Minimum direct gaps across a set of crystals that contain germanium

In SIESTA 5.4.2, with WC, the minimum direct gaps were calculated for 11 crystals that contain germanium, and the table reports the results. All calculations start from structures previously relaxed with PBE. Mean atomic masses in the table follow directly from the formulas and are not results of the calculations.

| crystal | structure | minimum direct gap (eV) | mean atomic mass (u) |
|---|---|---|---|
| Zr2HfGeO8 | P1 | 3.9 | 47 |
| HfGeO4 | I4_1/a | 3.8 | 53 |
| Si9Ge3N16 | P1 | 3.8 | 25 |
| ZrGeO4 | P2_1/m | 3.7 | 38 |
| WSiGeO6 | P2 | 3.2 | 42 |
| Ge2N2O | Cmc2_1 | 2.6 | 38 |
| SiGe | zinc blende | 1.3 | 50 |
| SiGeSn2O8 | Imm2 | 1.1 | 39 |
| Si2GeSn3N8 | C2 | 1.0 | 43 |
| Si3Ge | C2/m | 0.8 | 39 |
| Ge2SnTe2S | Cm | 0.6 | 92 |

Among these crystals, Zr2HfGeO8 has the largest minimum direct gap, at 3.9 eV, while Ge2SnTe2S has the smallest, at 0.6 eV. Across this set, the mean atomic mass does not follow the minimum direct gap in any clear way. On average, the minimum direct gap is 0.9 eV for the 3 crystals that contain tin and 2.9 eV for the rest.